The table below lists the mean nearest-neighbour distance and band gap of 8 crystals that contain oxygen. All values were calculated with r2SCAN in the unnamed code.

| crystal | mean nearest-neighbour distance (Å) | band gap (eV) |
|---|---|---|
| MgZnO2 (P4/mmm) | 2.1173 | 2.3 |
| In2Si2O7 (Fd-3m) | 1.8637 | 2.7 |
| Ta2O5 (Pmm2) | 1.9318 | 2.5 |
| HfTiO4 (F-43m) | 1.8298 | 4.6 |
| Sr3TaNb2O9 (P-3m1) | 2.1707 | 0.0 |
| Ca3GeO (Pm-3m) | 2.5470 | 0.2 |
| ZrNb2Pb3O9 (Cmmm) | 2.1970 | 0.0 |
| Ba2FePbO6 (Fm-3m) | 2.1513 | 0.0 |

In most cases, a larger mean nearest-neighbour distance goes together with a smaller band gap. Ca3GeO is an exception to this trend: its mean nearest-neighbour distance is larger than that of Sr3TaNb2O9 (2.5470 Å against 2.1707 Å), yet its band gap is larger (0.2 eV against 0.0 eV).